Computed maximum atomic spin moment, change in volume per atom and distance to the site's neighbours of point defects in crystals that contain chlorine

Here we have 16 point defects in crystals that contain chlorine. Their maximum atomic spin moment, change in volume per atom and distance to the site's neighbours were computed with PBE+D3(BJ), using VASP 6.6.1.

| crystal | crystal structure | defect | max. spin moment of an atom (μB) | change in volume (%) | mean distance to neighbours (Å) |
|---|---|---|---|---|---|
| MnCl2 | P4_2/nmc | Cu-doped, cell of 24 atoms | 4.25 | -1.6 | 2.2836 |
| NiCl2 | R-3m | 12.5% Se, −4.5% biaxial strain in the (0001) plane | 1.41 | 0.1 | 2.3620 |
| BeCl2 | Ibam | 25% Se | 0.51 | 0.3 | 2.2036 |
| HfCl4 | P2/c | Se-doped, cell of 30 atoms | 0.49 | 0.2 | 2.7117 |
| CuCl2 | C2/m | 16.7% Au | 0.47 | 3.3 | 2.3372 |
| ZrHfCl8 | P2 | S-doped, cell of 30 atoms | 0.47 | -0.3 | 2.5864 |
| MgCl2 | R-3m | 12.5% Se, +2% biaxial strain in the (0001) plane | 0.47 | -1.6 | 2.6285 |
| AlClO | Pmmn | N-doped, cell of 24 atoms | 0.46 | 0.8 | 1.9616 |
| ScCl3 | R-3 | 25% Zr | 0.46 | -0.7 | 2.5227 |
| MgZnCl4 | C2/m | 25% Ga | 0.41 | 1.8 | 2.5928 |
| CdCl2 | R-3m | 8.33% Sb | 0.36 | 2.0 | 2.8704 |
| NbCl4 | C2/m | Te-doped, cell of 30 atoms | 0.35 | 2.1 | 2.6906 |
| ZrTiCl6 | P-31m | 5.56% Se | 0.20 | 0.9 | 2.4855 |
| ZrNCl | R-3m | S-doped, cell of 24 atoms | 0.19 | -0.5 | 2.8489 |
| CuBiSCl2 | Cmcm | 16.7% Sn | 0.12 | -0.5 | 2.9802 |
| SrSnNCl | R3m | 14.3% Tl | 0.10 | -1.0 | 2.8757 |

For the maximum atomic spin moment, the extremes are Cu-doped MnCl2 (4.25 μB) and SrSnNCl with 14.3% Tl (0.10 μB). If you compare crystals two at a time, the one with the larger distance to the site's neighbours mostly has the smaller maximum atomic spin moment. The tendency does not hold for Se-doped HfCl4 and ZrTiCl6 with 5.56% Se. The distance to the site's neighbours is 2.7117 Å for Se-doped HfCl4 and 2.4855 Å for ZrTiCl6 with 5.56% Se, while the maximum atomic spin moment is 0.49 μB and 0.20 μB respectively, so the maximum atomic spin moment of Se-doped HfCl4 is larger. A further counterexample: NiCl2 with 12.5% Se has a larger distance to the site's neighbours than N-doped AlClO, 2.3620 Å compared with 1.9616 Å, and still its maximum atomic spin moment (1.41 μB) is larger than that of N-doped AlClO (0.46 μB).